We calculated the density of states near the Fermi level and lattice parameter a of 11 crystals of space group P4/mmm that contain hydrogen. The method was r2SCAN. The program was VASP 6.6.1. The results are collected in the table below.

| crystal | DOS within 0.2 eV of the Fermi level (states/eV per atom) | a (Å) |
|---|---|---|
| ZnCuH2 | 0.22 | 3.619 |
| LiMgH2 | 0.20 | 3.729 |
| LiCdH2 | 0.16 | 3.921 |
| ZnAgH2 | 0.16 | 3.316 |
| LiZnH2 | 0.15 | 3.570 |
| ZnAuH2 | 0.13 | 3.118 |
| LiCuH2 | 0.12 | 3.374 |
| K2SnPbH6 | 0.09 | 4.421 |
| InH2F | 0.06 | 3.752 |
| GaH2F | 0.05 | 3.384 |
| CaMgH4 | 0.04 | 3.565 |

Let us start with the lattice parameter a. K2SnPbH6 has the largest lattice parameter a in the table, at 4.421 Å. ZnAuH2 has the smallest, at 3.118 Å. Does the lattice parameter a depend on the density of states near the Fermi level here? The table gives no clear sign of it.

Take the 4 crystals that contain zinc. Their lattice parameter a averages 3.406 Å. The other crystals average 3.735 Å. Consider ZnCuH2 3.619 Å, ZnAgH2 3.316 Å, ZnAuH2 3.118 Å. From one crystal to the next, one element is replaced by the next heavier one in its group. Each time, the lattice parameter a decreases.